## Computed mean nearest-neighbour distance and in-plane Young's modulus across single layers

For 14 single layers, I calculated mean nearest-neighbour distance and in-plane Young's modulus with r2SCAN in VASP 6.6.1, and the table collects them.

```
crystal      mean nearest-neighbour distance (Å)  in-plane Young's modulus (N/m)
Mo2Se3S                                    2.468                           115.3
PbSe                                       2.792                            50.2
Cs2Se                                      3.536                             8.0
Ga4TeSeS2                                  2.430                            76.2
GaCl3                                      2.371                            35.2
YTeCl                                      2.904                            35.0
TlF                                        2.427                            20.7
ReSeS                                      2.434                            41.0
GeSb2Te2Se2                                2.860                            84.4
TaSe2                                      2.599                            82.1
FeI2                                       2.828                            55.7
BiTeI                                      3.126                            27.9
AgBr                                       2.741                             8.2
BiIO                                       2.695                            89.6
```

The highest in-plane Young's modulus in the table belongs to Mo2Se3S at 115.3 N/m, and the lowest to Cs2Se at 8.0 N/m. In this table, mean nearest-neighbour distance and in-plane Young's modulus don't appear to be related in any clear way.